**Computed work function and density of states near the Fermi level for films with (001) faces**

Using MS2 as implemented in GPAW 26.7.0, we computed the work function and density of states near the Fermi level of 10 films with (001) faces. The table below summarizes these values. The calculations start from structures that had already been relaxed with PBEsol.

| crystal | crystal structure | film | work function (eV) | DOS within 0.2 eV of the Fermi level (states/eV per atom) |
|---|---|---|---|---|
| W2Mo3(001) | – | 8 Å, W at the surface | 4.3 | 1.3 |
| GeSb(001) | rock salt | 14.3 Å | 4.3 | 0.4 |
| AlAs(001) | rock salt | 13.1 Å | 4.8 | 0.4 |
| ScBi(001) | rock salt | 14.9 Å | 4.2 | 0.2 |
| Nb(001) | bcc | 9.8 Å | 3.7 | 1.0 |
| Nb2Mo3(001) | – | 8 Å, Nb at the surface | 3.9 | 1.1 |
| Ta3Si2Ge4(001) | C2 | 20.0 Å | 4.4 | 0.5 |
| TiSi2(001) | Fddd | 10.6 Å | 3.7 | 0.5 |
| TaC(001) | rock salt | 8.9 Å | 3.5 | 0.3 |
| TeSe(001) | P4/mmm | 9.4 Å | 4.4 | 0.5 |

No clear connection between the density of states near the Fermi level and the work function emerges from these values. The highest density of states near the Fermi level in the table belongs to W2Mo3(001) (1.3 states/eV per atom), and the lowest belongs to ScBi(001) (0.2 states/eV per atom).